Calculated minimum direct gaps are given here for 14 crystals of two elements. The method is HISS, and the program is the unnamed code. Before these calculations, all structures were relaxed with HSE06+D3. Mean atomic masses come from the chemical formula alone.

```json
[
  {"crystal": "Bi2Te3", "structure": "R3m", "mean atomic mass (u)": 160.15, "minimum direct gap (eV)": 0.8},
  {"crystal": "WSe2", "structure": "P6_3/mmc", "mean atomic mass (u)": 113.93, "minimum direct gap (eV)": 2.1},
  {"crystal": "PtS2", "structure": "CdI2 type", "mean atomic mass (u)": 86.40, "minimum direct gap (eV)": 2.1},
  {"crystal": "GaSe", "structure": "R3m", "mean atomic mass (u)": 74.35, "minimum direct gap (eV)": 2.3},
  {"crystal": "ZrS3", "structure": "P2_1/m", "mean atomic mass (u)": 46.85, "minimum direct gap (eV)": 2.4},
  {"crystal": "SiS2", "structure": "CdI2 type", "mean atomic mass (u)": 30.74, "minimum direct gap (eV)": 3.3},
  {"crystal": "Se2C", "structure": "rutile", "mean atomic mass (u)": 56.65, "minimum direct gap (eV)": 3.5},
  {"crystal": "Se2C", "structure": "P4_2/mnm", "mean atomic mass (u)": 56.65, "minimum direct gap (eV)": 3.5},
  {"crystal": "HgO", "structure": "Pnma", "mean atomic mass (u)": 108.29, "minimum direct gap (eV)": 3.7},
  {"crystal": "CS2", "structure": "rutile", "mean atomic mass (u)": 25.38, "minimum direct gap (eV)": 4.4},
  {"crystal": "CS2", "structure": "Pbcn", "mean atomic mass (u)": 25.38, "minimum direct gap (eV)": 4.5},
  {"crystal": "SnF4", "structure": "C2/c", "mean atomic mass (u)": 38.94, "minimum direct gap (eV)": 6.7},
  {"crystal": "CO2", "structure": "rutile", "mean atomic mass (u)": 14.67, "minimum direct gap (eV)": 9.8},
  {"crystal": "CO2", "structure": "Cmce", "mean atomic mass (u)": 14.67, "minimum direct gap (eV)": 9.8}
]
```

The mean minimum direct gap is 7.8 eV for crystals that contain oxygen. There are 3 of them. The remaining crystals average 3.2 eV. The table shows a tendency. As the minimum direct gap grows, the mean atomic mass mostly falls. The tendency fails for HgO and ZrS3. The minimum direct gap is 3.7 eV for HgO and 2.4 eV for ZrS3. The mean atomic mass is 108.29 u for HgO and 46.85 u for ZrS3, so that of HgO is higher.